For 11 crystals with the fluorite structure, the density of states near the Fermi level and lattice parameter a were calculated with revPBE, using GPAW 26.7.0. The results are gathered in the table below. The mean atomic mass in the table is not a result of the calculations. It follows directly from the formula.

| crystal | DOS within 0.2 eV of the Fermi level (states/eV per atom) | mean atomic mass (u) | a (Å) |
|---|---|---|---|
| LuH2 | 0.196 | 59.00 | 5.05 |
| NiSi2 | 0.307 | 38.29 | 5.47 |
| NbH2 | 0.342 | 31.64 | 4.56 |
| PtSn2 | 0.358 | 144.17 | 6.58 |
| CoSi2 | 0.359 | 38.37 | 5.39 |
| VH2 | 0.508 | 17.65 | 4.24 |
| TiH2 | 0.590 | 16.63 | 4.44 |
| RuSi2 | 0.789 | 52.41 | 5.71 |
| TaAl2 | 1.083 | 78.30 | 6.30 |
| NbAl2 | 1.120 | 48.96 | 6.28 |
| NiPt2 | 1.180 | 149.62 | 5.80 |

If we compare the lattice parameter a with the mean atomic mass, we see a general tendency for a larger lattice parameter a to come with a higher mean atomic mass. We should not read too much into this tendency. For NiSi2 the lattice parameter a is 5.47 Å and for LuH2 it is 5.05 Å, so NiSi2 has the larger lattice parameter a. Its mean atomic mass, however, is lower, at 38.29 u against 59.00 u. Among the crystals in the table, PtSn2 has the largest lattice parameter a (6.58 Å), and VH2 has the smallest lattice parameter a (4.24 Å).